**Table of transverse speed of sound, elastic constant C12 and volume per atom for crystals that contain chromium**

I used UPET with PET-OMat-S to calculate the transverse speed of sound, elastic constant C12 and volume per atom of 9 crystals that contain chromium. The table collects the results.

\begin{tabular}{lrrrr}
\hline
crystal & structure & transverse speed of sound (km/s) & C12 (GPa) & volume per atom (Å³) \\
\hline
Cr4MoAs4C & P3m1 & 3.54 & 79.9 & 13.23 \\
ZrCr3CN3 & P3m1 & 4.76 & 95.4 & 9.34 \\
ZnCr4Ga & P4/nmm & 3.10 & 26.0 & 12.82 \\
CrW2O9 & P4/mmm & 4.38 & 19.8 & 14.04 \\
CrAgS2 & R3m & 2.36 & 40.9 & 18.50 \\
Zr2Nb2CrC5 & R-3m & 4.86 & 139.0 & 11.49 \\
CrMoCN & P-6m2 & 5.22 & 186.2 & 9.22 \\
CrC & rock salt & 5.32 & 134.3 & 8.42 \\
NbCr2AlS6 & R3 & 3.52 & 43.4 & 17.95 \\
\hline
\end{tabular}

Where the transverse speed of sound is higher, the volume per atom tends to be smaller. I note CrW2O9 and ZnCr4Ga as one departure from the rule. The transverse speed of sound of CrW2O9 (4.38 km/s) is higher than that of ZnCr4Ga (3.10 km/s), and still its volume per atom, 14.04 Å³, is larger than 12.82 Å³. A mean transverse speed of sound of 4.74 km/s is found for the 5 crystals that contain carbon, against 3.34 km/s for the remaining ones. The crystals Cr4MoAs4C and NbCr2AlS6 have nearly the same transverse speed of sound (3.54 km/s and 3.52 km/s), but their volume per atom differs clearly: 13.23 Å³ against 17.95 Å³. The transverse speed of sound ranges from 2.36 km/s for CrAgS2 to 5.32 km/s for CrC.